The Debye temperature, elastic constant C12 and elastic constant C11 of crystals that contain zinc

Calculations with PET-OMAD-S, carried out in UPET, give the Debye temperature, elastic constant C12 and elastic constant C11 of the 10 crystals that contain zinc listed below.

```
crystal	structure	elastic Debye temperature (K)	C12 (GPa)	C11 (GPa)
BaZnGaPt	R3m	183.66	64	118.2
Zn3CdSe4	P3m1	239.35	44	87.4
Lu2ScZn9	P-3m1	265.98	47	142.0
ScZnAlPd	F-43m	315.49	102	133.2
MgZnSe2	P4/mmm	335.06	47	122.0
ScZn2	I4/mmm	352.74	56	109.0
LiZnAs	half-Heusler	376.04	35	103.3
ZnO	zinc blende	382.72	130	169.1
Ti6ZnSn	P-6m2	429.91	80	200.1
HfZnN2	I4_1/amd	472.40	196	411.6
```

Among these crystals, the highest elastic constant C12 belongs to HfZnN2 (196 GPa) and the lowest elastic constant C12 to LiZnAs (35 GPa). In most cases, a crystal with a higher elastic constant C11 also has a higher elastic constant C12. For Lu2ScZn9 and BaZnGaPt the tendency does not hold. With 142.0 GPa, the elastic constant C11 of Lu2ScZn9 is higher than the 118.2 GPa of BaZnGaPt, yet its elastic constant C12, 47 GPa, is lower than 64 GPa.